## Density, bulk modulus and shear modulus for a set of crystals of space group Pmm2

The density, bulk modulus and shear modulus of 14 crystals of space group Pmm2 were calculated with GFN1-xTB in tblite 0.8.0, and the results are collected in the following table. Unlike the other columns, the mean atomic mass is determined by the formula alone and was not calculated.

```
crystal      mean atomic mass (u)  density (g/cm³)  bulk modulus (GPa)  shear modulus (GPa)
Al6AsP5                     32.64             2.53                69.8                 36.1
Al4AsP3                     34.47             2.67                69.7                 35.9
Al3AsP2                     36.30             2.81                69.6                 35.1
Al4As3N                     43.34             3.86                69.3                 30.3
Al2Ga2AsP3                  45.16             3.40                61.4                 34.6
Al5BAs6                     49.60             4.11                75.6                 32.0
Al2GaInAsP3                 50.79             3.71                69.5                 31.5
AlGa3SbAsP2                 61.85             4.33                64.5                 31.4
Si3Ge3PbC                   65.17             5.06                82.0                 38.0
NbW2MoS8                    67.75             6.62                56.5                 27.3
GaInAsP                     72.61             4.90                65.3                 25.3
TaW3S8                      82.41             8.13                63.2                 32.9
GaIn5BiP5                   83.97             5.02                62.3                 18.9
NbMo3Se8                    84.38             7.29                46.6                 20.7
```

A higher shear modulus is, for most entries, accompanied by a higher bulk modulus. Al2Ga2AsP3 and Al4As3N run counter to this tendency. With 34.6 GPa, Al2Ga2AsP3 has a higher shear modulus than Al4As3N with 30.3 GPa, but a lower bulk modulus: 61.4 GPa compared with 69.3 GPa. The highest bulk modulus in the table belongs to Si3Ge3PbC (82.0 GPa), the lowest bulk modulus to NbMo3Se8 (46.6 GPa).